# Density, Fermi velocity and volume per atom of crystals of three elements

Below are 9 crystals of three elements with their density, Fermi velocity and volume per atom, calculated with LDA using SIESTA. No calculation was needed for the mean atomic mass. It is fixed by each formula.

```json
[
  {"crystal": "NbAlC2 (P4/mmm)", "density (g/cm³)": 5.825, "mean Fermi velocity (×10⁵ m/s)": 4.819, "mean atomic mass (u)": 36, "volume per atom (Å³)": 10.256},
  {"crystal": "Mn2CrSi (Heusler)", "density (g/cm³)": 7.570, "mean Fermi velocity (×10⁵ m/s)": 2.345, "mean atomic mass (u)": 47, "volume per atom (Å³)": 10.417},
  {"crystal": "ZrVC2 (P4/mmm)", "density (g/cm³)": 6.464, "mean Fermi velocity (×10⁵ m/s)": 4.124, "mean atomic mass (u)": 42, "volume per atom (Å³)": 10.673},
  {"crystal": "ZrWC2 (Pmm2)", "density (g/cm³)": 10.820, "mean Fermi velocity (×10⁵ m/s)": 3.045, "mean atomic mass (u)": 75, "volume per atom (Å³)": 11.476},
  {"crystal": "AlCu2Ag (P-3m1)", "density (g/cm³)": 8.224, "mean Fermi velocity (×10⁵ m/s)": 8.297, "mean atomic mass (u)": 65, "volume per atom (Å³)": 13.222},
  {"crystal": "Cd2NF (R-3m)", "density (g/cm³)": 7.809, "mean Fermi velocity (×10⁵ m/s)": 2.473, "mean atomic mass (u)": 64, "volume per atom (Å³)": 13.706},
  {"crystal": "Nb2SiC (R-3m)", "density (g/cm³)": 6.820, "mean Fermi velocity (×10⁵ m/s)": 4.770, "mean atomic mass (u)": 56, "volume per atom (Å³)": 13.751},
  {"crystal": "CdCoSe2 (R3m)", "density (g/cm³)": 6.142, "mean Fermi velocity (×10⁵ m/s)": 2.671, "mean atomic mass (u)": 82, "volume per atom (Å³)": 22.255},
  {"crystal": "NiSnSb2 (R3m)", "density (g/cm³)": 6.400, "mean Fermi velocity (×10⁵ m/s)": 5.656, "mean atomic mass (u)": 105, "volume per atom (Å³)": 27.303}
]
```

By volume per atom, NiSnSb2 comes out on top with 27.303 Å³ and NbAlC2 at the bottom with 10.256 Å³. On the whole, the volume per atom and the mean atomic mass rise together, though not in every case. Compare Nb2SiC and ZrWC2. The volume per atom is 13.751 Å³ for Nb2SiC and 11.476 Å³ for ZrWC2, so Nb2SiC has the larger volume per atom. Still, its mean atomic mass of 56 u is lower than the 75 u of ZrWC2. Averaged over the 4 crystals that contain carbon, the volume per atom is 11.539 Å³. For the others it is 17.381 Å³.